Computed band gaps for crystals of two elements

In VASP 6.6.1, with PBE+rVV10L, the band gaps were calculated for 6 crystals of two elements, and the table reports the results. Before these calculations, all structures were relaxed with PBE. The mean atomic mass is not a calculated result but follows from the formula.

| crystal | mean atomic mass (u) | band gap (eV) |
|---|---|---|
| Cu5Pt (C2/m) | 85.47 | 0.00 |
| Sn3N4 (P6_3/m) | 58.88 | 0.00 |
| FeCo (R-3m) | 57.39 | 0.00 |
| Ge3N4 (P6_3/m) | 39.13 | 1.71 |
| Sc2O3 (R-3c) | 27.58 | 4.15 |
| Si3N4 (P6_3/m) | 20.04 | 4.17 |

Down one group of the periodic table, the series Si3N4 4.17 eV, Ge3N4 1.71 eV, Sn3N4 0.00 eV shows a band gap that decreases at each step. Crystals with a larger band gap mostly have a lower mean atomic mass.